The table below lists the substitution energy and maximum gap near the Fermi level of 11 point defects in crystals that contain hafnium, as calculated with PBE in VASP.

| crystal | crystal structure | defect | substitution energy (eV) | max. gap near the Fermi level (eV) |
|---|---|---|---|---|
| HfSi5C6 | Pm | N-doped, cell of 24 atoms | -0.4 | 0.99 |
| ZrHf2Se4S2 | – | Sc-doped, sheet, cell of 27 atoms | 0.3 | 0.58 |
| Hf3GeO8 | P-43m | Zr-doped, cell of 24 atoms | 0.3 | 3.99 |
| HfNiSn | half-Heusler | Al-doped, cell of 24 atoms | 0.7 | 0.40 |
| Sr2HfO4 | Pbam | Ba-doped, cell of 28 atoms | 0.8 | 3.37 |
| HfSiO4 | Cmmm | Y-doped, cell of 24 atoms | 2.6 | 2.14 |
| Sr2HfTiO6 | I4/m | K-doped, cell of 30 atoms | 4.3 | 2.63 |
| LaHf2AgO6 | Pmn2_1 | N-doped, cell of 40 atoms | 4.9 | 2.01 |
| ZrHf3O8 | P1 | N-doped, cell of 24 atoms | 5.2 | 2.58 |
| HfTiO4 | Pmma | Pd-doped, cell of 24 atoms | 9.0 | 1.04 |
| Zr3HfO8 | Immm | Pd-doped, cell of 24 atoms | 9.8 | 1.54 |

In this table, the maximum gap near the Fermi level and the substitution energy show no clear relation to each other. The highest substitution energy in the table belongs to Pd-doped Zr3HfO8 (9.8 eV), the lowest to N-doped HfSi5C6 (-0.4 eV). If we separate the 8 crystals that contain oxygen from the rest, we find a mean substitution energy of 4.6 eV for them and of 0.2 eV for the others. The energies quoted are those of neutral defects, for atoms exchanged with the pure elements.